Calculated distance to the site's neighbours and change in volume per atom for point defects in crystals that contain selenium

The table below lists distance to the site's neighbours and change in volume per atom for 7 point defects in crystals that contain selenium, calculated with CHGNet 0.3.0+D3(BJ) in the chgnet package.

| crystal | crystal structure | defect | mean distance to neighbours (Å) | change in volume (%) |
|---|---|---|---|---|
| WMoSe4 | P-6m2 | N-doped, cell of 24 atoms | 2.07 | -2.13 |
| GaInSe2 | P6_3mc | 6.25% P, −1.5% biaxial strain in the (0001) plane | 2.32 | -0.83 |
| Mo4Se5S3 | Cm | 10% P | 2.42 | -0.79 |
| Al2SeS | P-6m2 | Br-doped, cell of 32 atoms | 2.54 | 0.27 |
| MgCd2Te2Se | P3m1 | As-doped, cell of 24 atoms | 2.59 | -1.49 |
| ZrSe2 | CdI2 type | Sb-doped, cell of 27 atoms | 2.74 | -0.27 |
| Sn4Se5S3 | Cm | Br-doped, cell of 24 atoms | 2.89 | 2.29 |

Values of distance to the site's neighbours range from 2.07 Å for N-doped WMoSe4 to 2.89 Å for Br-doped Sn4Se5S3. In most pairs of crystals, the one with the larger change in volume per atom also has the larger distance to the site's neighbours. Mo4Se5S3 with 10% P and As-doped MgCd2Te2Se do not fit this pattern. Change in volume per atom is larger for Mo4Se5S3 with 10% P (-0.79 % against -1.49 %), while its distance to the site's neighbours is smaller (2.42 Å against 2.59 Å).